**Crystals that contain cadmium: calculated formation energy, band gap, mean nearest-neighbour distance and density**

Below are formation energy, band gap, mean nearest-neighbour distance and density for 18 crystals that contain cadmium. All numbers come from r2SCAN+D3(BJ) calculations run in VASP 6.6.1.

\begin{tabular}{lrrrr}
\hline
crystal & formation energy (eV/atom) & band gap (eV) & mean nearest-neighbour distance (Å) & density (g/cm³) \\
\hline
Ga2CdPb2 (Cmmm) & 0.198 & 0.00 & 2.88 & 8.761 \\
CdCN2 (R-3m) & -0.081 & 2.81 & 1.51 & 4.809 \\
K6ZnCdH10 (I-42m) & -0.304 & 4.06 & 2.15 & 2.241 \\
CdSnS2 (R3m) & -0.446 & 0.98 & 2.54 & 4.462 \\
CdHgS2 (P3m1) & -0.525 & 0.58 & 2.54 & 6.151 \\
CdSe (rock salt) & -0.656 & 0.00 & 2.83 & 7.026 \\
BeCd5Se3S3 (P3m1) & -0.720 & 1.26 & 2.47 & 5.027 \\
Cd2SeO (P-4m2) & -0.905 & 0.47 & 2.38 & 6.290 \\
CdCuSnO3 (P4mm) & -0.944 & 0.00 & 2.09 & 7.293 \\
Cd2FeClO3 (P4/nmm) & -1.270 & 0.00 & 2.15 & 6.278 \\
CdCl2 (P-4m2) & -1.276 & 3.44 & 2.49 & 3.658 \\
ZnCd2SnO4 (Pm) & -1.289 & 0.26 & 2.05 & 6.694 \\
CdSn3O4 (Pmm2) & -1.307 & 0.00 & 2.17 & 6.578 \\
ZnCd2Cl6 (P-3m1) & -1.357 & 4.30 & 2.58 & 3.970 \\
MgCd2SnO4 (Amm2) & -1.565 & 0.85 & 2.05 & 6.046 \\
Ga2CdSiO6 (P-6m2) & -1.694 & 0.00 & 1.86 & 5.433 \\
CdMoTeO6 (P-42\_1m) & -1.706 & 3.49 & 1.86 & 5.741 \\
Ga2CdSnO6 (P-3m1) & -1.759 & 0.00 & 1.96 & 6.421 \\
\hline
\end{tabular}

Mean band gap: 2.87 eV for the 3 crystals that contain zinc, 0.93 eV for all others. A higher density tends to come with a smaller band gap in this set. Cd2SeO and Ga2CdSiO6 go against this: Cd2SeO has the higher density (6.290 g/cm³ against 5.433 g/cm³), yet its band gap is larger, 0.47 eV against 0.00 eV.